# Poisson's ratio, lattice parameter a and entropy at 298 K results for crystals with the fcc structure

All values in this table were calculated with PET-OMAD-S, using UPET. It covers the Poisson's ratio, lattice parameter a and entropy at 298 K of 15 crystals with the fcc structure.

| crystal | Poisson's ratio | a (Å) | entropy at 298 K (J/(K·mol of atoms)) |
|---|---|---|---|
| Ca | 0.2968 | 5.451 | 42 |
| Y | 0.2384 | 4.975 | 44 |
| Pd | 0.4254 | 3.874 | 36 |
| Pt | 0.4284 | 3.915 | 40 |
| Pb | 0.4029 | 4.935 | 65 |
| Ag | 0.3388 | 4.050 | 41 |
| Hf | 0.3752 | 4.423 | 51 |
| Sr | 0.2674 | 5.924 | 54 |
| Re | 0.3239 | 3.880 | 39 |
| Ba | 0.1982 | 6.166 | 63 |
| Ir | 0.2247 | 3.829 | 34 |
| Rh | 0.2339 | 3.778 | 30 |
| Cu | 0.3475 | 3.564 | 32 |
| Tc | 0.3355 | 3.833 | 36 |
| Ru | 0.2410 | 3.768 | 30 |

The Poisson's ratio was highest for Pt (0.4284) and lowest for Ba (0.1982). Across these crystals, the entropy at 298 K gave no useful indication of the Poisson's ratio.